The table lists the electron affinity and surface energy of 16 films that contain silicon, calculated with PBE in the unnamed code.

| crystal | crystal structure | film | electron affinity (eV) | surface energy (J/m²) |
|---|---|---|---|---|
| TiSiO4(100) | Cmmm | 6.3 Å | 4.640 | 0.34 |
| SiGeSnN4(010) | P2_1/m | 4.7 Å | 5.711 | 1.85 |
| Si3GeSn2C4(11-20) | P3m1 | 6.9 Å | 4.369 | 1.09 |
| LiSiNO(100) | Pca2_1 | 5.2 Å | 2.385 | 1.30 |
| SiGeSn3C3(11-20) | R3m | 3.6 Å | 4.279 | 0.44 |
| SiGe2Pb(010) | Cm | 4.2 Å | 4.234 | 0.55 |
| ZnSiSb2(11-20) | R3m | 8.6 Å | 4.513 | 0.39 |
| Cd2SiO4(010) | Pbam | 9.7 Å | 4.606 | 1.08 |
| VSi3C4(11-20) | P3m1 | 7.8 Å | 4.454 | 2.35 |
| Si3Ge2SnC2(11-20) | P3m1 | 7.3 Å | 4.205 | 0.72 |
| HfSiO4(110) | I4_1/amd | 11.7 Å | 3.372 | 1.18 |
| PtSi2SnC2(010) | Imm2 | 9.7 Å | 4.811 | 1.34 |
| Si2GeSnC2(11-20) | P3m1 | 5.3 Å | 4.422 | 0.90 |
| SnSiO4(100) | P-42_1m | 6.8 Å | 5.625 | 0.76 |
| Si3Ge4Sn2C(010) | Cm | 3.9 Å | 4.244 | 0.54 |
| ZnSiN2(11-20) | P3m1 | 7.7 Å | 4.131 | 0.95 |

Within this set, the electron affinity does not follow the surface energy in any recognizable way.